Calculated mean nearest-neighbour distance and density of crystals of space group R3m

Using VASP 6.6.1, the mean nearest-neighbour distance and density of 8 crystals of space group R3m were calculated with rev-vdW-DF2. The results are tabulated below. Values of mean atomic mass are taken from the formula and were not calculated.

| crystal | mean atomic mass (u) | mean nearest-neighbour distance (Å) | density (g/cm³) |
|---|---|---|---|
| LuTlPI | 134.31 | 2.8706 | 7.3 |
| ZrTeSe | 99.27 | 2.7797 | 5.9 |
| MgPbSe2 | 97.36 | 2.6678 | 5.5 |
| SiPbSbAs | 107.99 | 2.5317 | 5.3 |
| VGaSi2 | 44.21 | 2.5426 | 4.9 |
| SiGe2Sn | 73.01 | 2.4886 | 4.7 |
| Si6GeC7 | 23.23 | 1.7882 | 3.5 |
| Al4GeC2 | 29.23 | 2.1349 | 3.3 |

LuTlPI shows the highest density of the table and Al4GeC2 the lowest. Crystals with a larger mean nearest-neighbour distance mostly have a higher density as well.

Not all crystals follow this pattern. For VGaSi2, the mean nearest-neighbour distance is 2.5426 Å and thus larger than the 2.5317 Å of SiPbSbAs, while the density of VGaSi2 (4.9 g/cm³) is lower than that of SiPbSbAs (5.3 g/cm³). Among the listed crystals, 3 contain germanium. Their mean density is 3.8 g/cm³, compared with 5.8 g/cm³ for the rest.